# Crystals of four elements compared by band gap on the k-point mesh and maximum atomic spin moment

Using VASP with PBE+U, we calculated the band gap on the k-point mesh and maximum atomic spin moment of 11 crystals of four elements. Here are the numbers. Zero stands for any gap under 0.1 eV. The mean atomic mass needs no calculation of this kind, since the formula fixes it.

| crystal | structure | gap on the k-point mesh (eV) | max. spin moment of an atom (μB) | mean atomic mass (u) |
|---|---|---|---|---|
| Ti2Mn4O9F2 | C2/m | 0.0 | 4.0 | 29 |
| Sr4ZrMn3O12 | Cmmm | 0.0 | 3.4 | 40 |
| BaEuCuSi3 | Fddd | 0.0 | 6.7 | 73 |
| MgZn4Co3O8 | P3m1 | 0.8 | 2.7 | 37 |
| Sr4TaMnO8 | Cmmm | 1.3 | 3.9 | 51 |
| Mg2V3FeO8 | C2/m | 1.6 | 4.3 | 28 |
| Sr3VZnO6 | Cc | 1.8 | 1.0 | 43 |
| RbLaVO4 | P4/nmm | 2.0 | 1.0 | 48 |
| K3Mn2FeF9 | P6_3/mmc | 3.1 | 4.7 | 30 |
| LiGdMo2O8 | P2/c | 3.2 | 6.8 | 40 |
| CsRb2Ni2F7 | I4/mmm | 5.4 | 1.8 | 46 |

With maximum atomic spin moments of 6.7 μB and 6.8 μB, BaEuCuSi3 and LiGdMo2O8 are almost level, but the mean atomic mass separates them clearly: 73 u against 40 u. The maximum atomic spin moment and the mean atomic mass appear unrelated in this table, at least in any clear way. The 3 crystals that contain vanadium have a mean maximum atomic spin moment of 2.1 μB, compared with 4.2 μB for the others.